The table below lists the effective electron mass and band gap of 9 crystals that contain oxygen, calculated with PBE in SIESTA 5.4.2. Before these calculations, all structures had been relaxed with PBEsol. The column for the mean atomic mass is taken from the formula rather than from the calculations.

\begin{tabular}{lrrrr}
\hline
crystal & structure & mean atomic mass (u) & electron mass (mₑ) & band gap (eV) \\
\hline
Mg4ZnO5 & C2/m & 24 & 0.32 & 3.57 \\
CdCO3 & Pnma & 34 & 0.57 & 2.20 \\
HfSi2GeO8 & Imm2 & 36 & 0.38 & 2.67 \\
ZrHfGe2O8 & C222 & 45 & 0.57 & 2.92 \\
Zn3In2O6 & R3m & 47 & 0.16 & 0.77 \\
BaTi2PbO6 & Pm & 54 & 0.82 & 1.93 \\
Sr2ZrHfO6 & Pmm2 & 54 & 0.57 & 3.49 \\
CaHf2PbO6 & P4/mmm & 70 & 0.63 & 3.28 \\
KHf2BiO6 & I-42m & 70 & 0.46 & 2.32 \\
\hline
\end{tabular}

The band gap ranges from 0.77 eV for Zn3In2O6 up to 3.57 eV for Mg4ZnO5. The mean atomic mass does not follow the band gap in any clear way here.

The band gaps here come from PBE, which usually gives smaller values than experiment.